### Calculated longitudinal speed of sound, density, bulk modulus and shear modulus for crystals that contain titanium

Below you'll find 14 crystals that contain titanium with their longitudinal speed of sound, density, bulk modulus and shear modulus. These are calculated values. The method was PET-OMat-S, run in UPET.

```json
[
  {"crystal": "TiMo2SnS8 (C2/m)", "longitudinal speed of sound (km/s)": 4.241, "density (g/cm³)": 4.038, "bulk modulus (GPa)": 39.0, "shear modulus (GPa)": 25.23},
  {"crystal": "ZrTiAg (P4/nmm)", "longitudinal speed of sound (km/s)": 4.480, "density (g/cm³)": 7.060, "bulk modulus (GPa)": 98.4, "shear modulus (GPa)": 32.49},
  {"crystal": "TiAl2Pt (Heusler)", "longitudinal speed of sound (km/s)": 4.854, "density (g/cm³)": 8.113, "bulk modulus (GPa)": 137.0, "shear modulus (GPa)": 40.63},
  {"crystal": "Ti2V2Si3Ge (Fmm2)", "longitudinal speed of sound (km/s)": 6.587, "density (g/cm³)": 5.103, "bulk modulus (GPa)": 141.6, "shear modulus (GPa)": 59.90},
  {"crystal": "TiNiSi2 (Pmmn)", "longitudinal speed of sound (km/s)": 6.669, "density (g/cm³)": 4.961, "bulk modulus (GPa)": 139.1, "shear modulus (GPa)": 61.21},
  {"crystal": "Ti3NbSi4 (Pmm2)", "longitudinal speed of sound (km/s)": 6.971, "density (g/cm³)": 4.735, "bulk modulus (GPa)": 140.9, "shear modulus (GPa)": 66.91},
  {"crystal": "Ti2VSi3 (Amm2)", "longitudinal speed of sound (km/s)": 7.282, "density (g/cm³)": 4.543, "bulk modulus (GPa)": 144.7, "shear modulus (GPa)": 72.19},
  {"crystal": "TiTa3P4 (Pm-3m)", "longitudinal speed of sound (km/s)": 5.413, "density (g/cm³)": 9.256, "bulk modulus (GPa)": 172.1, "shear modulus (GPa)": 74.32},
  {"crystal": "HfTiTaAl9 (Fmm2)", "longitudinal speed of sound (km/s)": 6.418, "density (g/cm³)": 5.503, "bulk modulus (GPa)": 114.0, "shear modulus (GPa)": 84.48},
  {"crystal": "LaEuTi2O6 (P4/mmm)", "longitudinal speed of sound (km/s)": 6.653, "density (g/cm³)": 6.502, "bulk modulus (GPa)": 174.7, "shear modulus (GPa)": 84.79},
  {"crystal": "TiAl6W (C2/m)", "longitudinal speed of sound (km/s)": 6.766, "density (g/cm³)": 5.303, "bulk modulus (GPa)": 123.4, "shear modulus (GPa)": 89.50},
  {"crystal": "TiCo4Mo (Pmma)", "longitudinal speed of sound (km/s)": 6.206, "density (g/cm³)": 8.680, "bulk modulus (GPa)": 189.1, "shear modulus (GPa)": 108.86},
  {"crystal": "ZrTi2N3 (C2/c)", "longitudinal speed of sound (km/s)": 8.359, "density (g/cm³)": 6.014, "bulk modulus (GPa)": 245.4, "shear modulus (GPa)": 131.13},
  {"crystal": "TiNb2CN2 (I4/mmm)", "longitudinal speed of sound (km/s)": 8.055, "density (g/cm³)": 6.957, "bulk modulus (GPa)": 257.5, "shear modulus (GPa)": 145.41}
]
```

Crystals with a higher shear modulus mostly have a higher bulk modulus as well. It is a tendency, not a strict rule. HfTiTaAl9 is one case that doesn't fit. Its shear modulus of 84.48 GPa is higher than the 59.90 GPa of Ti2V2Si3Ge. Its bulk modulus of 114.0 GPa is lower than the 141.6 GPa of Ti2V2Si3Ge.

TiAl6W and Ti2VSi3 also go against the tendency. With 89.50 GPa against 72.19 GPa, TiAl6W has the higher shear modulus. Its bulk modulus of 123.4 GPa is still lower than the 144.7 GPa of Ti2VSi3. The bulk modulus ranges from 39.0 GPa for TiMo2SnS8 to 257.5 GPa for TiNb2CN2.